# Crystals that contain cadmium: minimum direct gaps

We calculated the minimum direct gaps of 7 crystals that contain cadmium with rSCAN. The calculations used Quantum ESPRESSO. The table gives the results. We used structures relaxed with r2SCAN. Unlike the other columns, the mean atomic mass needs no calculation. The formula gives it.

```
crystal  structure  mean atomic mass (u)  minimum direct gap (eV)
CdTiO3      Pna2_1                  41.7                    2.830
CdTiO3      Pmc2_1                  41.7                    2.845
ZrCdN2        P3m1                  57.9                    1.541
CdS       wurtzite                  72.2                    1.435
V2Cd2O7       C2/m                  39.9                    3.090
Zn2CdO3         Cm                  48.5                    0.646
RbCdI3      P6_3mc                 115.7                    2.380
```

Minimum direct gap and mean atomic mass mostly run in opposite directions. A larger minimum direct gap usually comes with a lower mean atomic mass. An exception is RbCdI3. Its minimum direct gap of 2.380 eV is larger than the 0.646 eV of Zn2CdO3. Its mean atomic mass of 115.7 u is higher than the 48.5 u of Zn2CdO3.